Listed below are density of states near the Fermi level and defect formation energy of 10 boron vacancies. Every value was calculated with r2SCAN using GPAW.

```
crystal  crystal structure                                     defect  DOS within 0.4 eV of the Fermi level (states/eV per atom)  defect formation energy (eV)
HfTiB4              P6/mmm                B vacancy, cell of 23 atoms                                                       0.24                         3.649
NbB2                P6/mmm                B vacancy, cell of 23 atoms                                                       0.28                        -0.803
AlMoB                 Cmcm                B vacancy, cell of 29 atoms                                                       0.22                         1.209
YB2C2               P4/mbm                B vacancy, cell of 39 atoms                                                       0.13                         2.670
YB6                  Pm-3m                B vacancy, cell of 27 atoms                                                       0.14                         2.410
ZrB2                P6/mmm                B vacancy, cell of 23 atoms                                                       0.25                         3.893
MgHfB4                Pmmm  B vacancy (site 1 of 2), cell of 23 atoms                                                       0.22                         2.881
WB2               P6_3/mmc  B vacancy (site 1 of 3), cell of 47 atoms                                                       0.29                         2.611
B13C2                 R-3m  B vacancy (next to 2 C), cell of 29 atoms                                                       0.13                         0.739
RuReB4               P-6m2  B vacancy (site 2 of 2), cell of 23 atoms                                                       0.26                         2.719
```

Comparing the density of states near the Fermi level with the defect formation energy row by row gives no clear pattern.

For these energies, the defects are neutral and the pure elements serve as the source and sink of atoms.